Calculated mean nearest-neighbour distance, ionisation energy, electron affinity and band gap of films with (110) faces that contain selenium

Below are 17 films with (110) faces that contain selenium with their mean nearest-neighbour distance, ionisation energy, electron affinity and band gap. All values come from r2SCAN calculations run in the unnamed plane-wave code.

| crystal | crystal structure | film | mean nearest-neighbour distance (Å) | ionisation energy (eV) | electron affinity (eV) | band gap (eV) |
|---|---|---|---|---|---|---|
| CdSe(110) | rock salt | 8.0 Å | 2.66 | 5.3 | 4.8 | 0.443 |
| Sn3TeSe3S2(110) | – | 8 Å, Te at the surface | 2.60 | 5.5 | 4.9 | 0.641 |
| Pb2SeS(110) | P2/m | 11.0 Å | 2.80 | 4.9 | 4.0 | 0.985 |
| HgCdSe2(110) | Pmn2_1 | 11.4 Å | 2.61 | 5.7 | 4.7 | 1.007 |
| HfCu2Se3(110) | C2/m | 3.7 Å | 2.36 | 5.6 | 4.3 | 1.290 |
| CuBSe2(110) | I-42d | 9.3 Å | 2.11 | 5.3 | 3.9 | 1.341 |
| PbSe(110) | rock salt | 8.6 Å | 2.86 | 4.8 | 3.4 | 1.399 |
| Pb7SeS6(110) | C2/m | 8.3 Å | 2.71 | 4.9 | 3.4 | 1.435 |
| InAgSe2(110) | I-42d | 8.8 Å | 2.57 | 5.9 | 4.5 | 1.444 |
| Cd2SeS(110) | I-42d | 8.4 Å | 2.52 | 6.1 | 4.2 | 1.935 |
| AlAgSe2(110) | I-42d | 6.4 Å | 2.40 | 6.1 | 4.2 | 1.947 |
| Th5Si5Se4O16(110) | – | 13 Å, Se at the surface | 1.85 | 5.7 | 3.7 | 1.998 |
| Rb2Se(110) | antifluorite | 11.5 Å | 3.41 | 3.4 | 1.4 | 2.012 |
| KNaSe(110) | half-Heusler | 7.7 Å | 3.04 | 4.0 | 1.8 | 2.225 |
| BaSe(110) | rock salt | 9.3 Å | 3.17 | 4.1 | 1.8 | 2.323 |
| NaLuSeS(110) | I4_1md | 11.9 Å | 2.66 | 5.1 | 2.6 | 2.525 |
| BeSe(110) | zinc blende | 3.7 Å | 2.13 | 6.6 | 2.6 | 4.032 |

There is a general tendency for the electron affinity to be smaller in crystals where the band gap is larger. An exception appears with InAgSe2(110), whose band gap of 1.444 eV exceeds that of Pb2SeS(110) (0.985 eV). Its electron affinity, 4.5 eV, is nevertheless larger than that of Pb2SeS(110), 4.0 eV.

AlAgSe2(110) and PbSe(110) form a further exception. AlAgSe2(110)'s band gap is larger, at 1.947 eV against 1.399 eV, and still its electron affinity is larger: 4.2 eV against 3.4 eV for PbSe(110). Close in band gap (1.998 eV against 2.012 eV), Th5Si5Se4O16(110) and Rb2Se(110) still differ clearly in electron affinity (3.7 eV against 1.4 eV).